### Band gap and formation energy of crystals of space group I-4 that contain nitrogen

The following table gives the band gap and formation energy of 8 crystals of space group I-4 that contain nitrogen, as calculated with PBEsol in VASP 6.6.1.

\begin{tabular}{lrr}
\hline
crystal & band gap (eV) & formation energy (eV/atom) \\
\hline
AlNO4 & 5.819 & -1.15 \\
ScNO4 & 2.850 & -1.38 \\
Zr5HfN8 & 1.439 & -1.48 \\
Li8PH2N & 1.433 & -0.46 \\
GaIn2AsN4 & 0.159 & 0.14 \\
GaIn4N5 & 0.000 & -0.13 \\
Ga5Sb4N & 0.000 & -0.10 \\
Si2GeSnN4 & 0.000 & -0.35 \\
\hline
\end{tabular}

Among these crystals, Zr5HfN8 had the lowest formation energy (-1.48 eV/atom) and GaIn2AsN4 the highest (0.14 eV/atom). Crystals with a larger band gap generally had a lower formation energy.

This did not hold for AlNO4 and Zr5HfN8. The band gap of AlNO4, 5.819 eV, exceeded that of Zr5HfN8, 1.439 eV, but the formation energy of AlNO4 was higher, at -1.15 eV/atom against -1.48 eV/atom. The tendency was also broken by GaIn2AsN4, whose band gap of 0.159 eV was larger than the 0.000 eV of GaIn4N5, even though its formation energy was higher, at 0.14 eV/atom compared with -0.13 eV/atom for GaIn4N5. The 3 crystals that contain gallium had a mean formation energy of -0.03 eV/atom, against -0.96 eV/atom for the others. The crystals Zr5HfN8 and Li8PH2N had nearly the same band gap (1.439 eV and 1.433 eV) but clearly different values of formation energy (-1.48 eV/atom and -0.46 eV/atom).